This table gives calculated maximum zone-centre phonon frequency without LO shift and minimum optical phonon frequency of 8 crystals of space group P3m1. The calculations were done with MACE-MPA-0 in MACE.

| crystal | max. phonon at Γ, no LO shift (cm⁻¹) | min. optical phonon at Γ (cm⁻¹) |
|---|---|---|
| BeCdTeSe | 480 | 52.91 |
| TaNb5N6 | 526 | 42.38 |
| Nb3VC2 | 568 | 63.40 |
| ZrTaCN | 642 | 146.12 |
| Be3HgSeS3 | 575 | 43.66 |
| In2SbAs | 196 | 41.01 |
| Mg6Te5Se | 275 | 22.10 |
| HfTi2CN2 | 582 | 122.50 |

In general, the maximum zone-centre phonon frequency without LO shift increases with the minimum optical phonon frequency, though not in every case. Compare BeCdTeSe and TaNb5N6. With 52.91 cm⁻¹, the minimum optical phonon frequency of BeCdTeSe is higher than the 42.38 cm⁻¹ of TaNb5N6, yet its maximum zone-centre phonon frequency without LO shift, 480 cm⁻¹, is lower than 526 cm⁻¹.

The minimum optical phonon frequency ranges from 22.10 cm⁻¹ for Mg6Te5Se to 146.12 cm⁻¹ for ZrTaCN. The 3 crystals that contain carbon have a mean minimum optical phonon frequency of 110.67 cm⁻¹, the others one of 40.41 cm⁻¹.